Crystals that contain strontium and their effective hole mass, minimum direct gap, mean nearest-neighbour distance and effective electron mass

Calculations with PBEsol in VASP gave the effective hole mass, minimum direct gap, mean nearest-neighbour distance and effective electron mass of 11 crystals that contain strontium. The table shows the results.

| crystal | hole mass (mₑ) | minimum direct gap (eV) | mean nearest-neighbour distance (Å) | electron mass (mₑ) |
|---|---|---|---|---|
| SrHfAl2O6 (I-42m) | 0.964 | 3.213 | 1.9751 | 1.157 |
| Sr2ZrSnS6 (P-3m1) | 0.596 | 0.565 | 2.6509 | 0.362 |
| Sr3SeO2 (P-3m1) | 0.583 | 1.833 | 2.6948 | 0.444 |
| SrTiBi2O6 (R32) | 0.549 | 0.628 | 2.0594 | 0.835 |
| SrSnS3 (Pnma) | 0.813 | 0.999 | 2.6297 | 0.654 |
| SrSb2O6 (P-31m) | 3.617 | 3.237 | 2.0659 | 0.399 |
| SrZr2Nb2Pb2O12 (R-3m) | 1.537 | 2.210 | 2.1227 | 0.533 |
| SrCaPI (Pmm2) | 0.914 | 1.094 | 2.8624 | 0.307 |
| BaSrH4 (P4/mmm) | 0.311 | 0.678 | 2.5812 | 0.482 |
| SrCaTi2O6 (Pmm2) | 1.299 | 2.238 | 2.0186 | 0.589 |
| SrYbMg4Bi4 (C2/m) | 0.083 | 0.438 | 2.9841 | 0.033 |

The effective electron mass is largest for SrHfAl2O6, at 1.157 mₑ. It is smallest for SrYbMg4Bi4, at 0.033 mₑ. Crystals with a larger mean nearest-neighbour distance mostly have a smaller effective electron mass. SrSnS3 and SrSb2O6 break the pattern. The mean nearest-neighbour distance is 2.6297 Å for SrSnS3 and 2.0659 Å for SrSb2O6. The effective electron mass is 0.654 mₑ for SrSnS3 and 0.399 mₑ for SrSb2O6, so that of SrSnS3 is larger. Among these crystals, 6 contain oxygen. Their mean effective electron mass is 0.659 mₑ. For the rest it is 0.368 mₑ.